**Calculated density and mean nearest-neighbour distance of crystals that contain antimony**

We calculate the density and mean nearest-neighbour distance of 10 crystals that contain antimony. We use MACE-MPA-0 and run the calculations in MACE. The table below shows the results. The mean atomic mass is not a calculated result. It follows from the formula alone.

```
crystal             mean atomic mass (u)  density (g/cm³)  mean nearest-neighbour distance (Å)
Ga4B2SbAsP4 (C222)                    52            4.573                                2.245
B5SbN6 (P3m1)                         22            4.897                                1.627
AlGaIn2Sb4 (Cm)                      102            5.130                                2.726
Li2InSbSe4 (I-4m2)                    71            5.175                                2.801
Ga3Sb2As (P3m1)                       88            5.249                                2.585
AlIn2BSb4 (Pmm2)                      94            5.272                                2.554
HgGeSb2 (R3m)                        129            6.429                                2.728
In6Sb2As3P (P3m1)                     99            6.625                                2.853
AgSbO3 (R-3c)                         56            7.323                                2.103
Mn2CuAuSb2 (Cm)                      102            8.159                                2.668
```

As a rule, a higher mean atomic mass comes with a larger mean nearest-neighbour distance. The rule is a tendency, not a law. An exception is Mn2CuAuSb2 against Li2InSbSe4. Its mean atomic mass is higher (102 u against 71 u), yet its mean nearest-neighbour distance is smaller (2.668 Å against 2.801 Å). The mean nearest-neighbour distance ranges from 1.627 Å for B5SbN6 to 2.853 Å for In6Sb2As3P.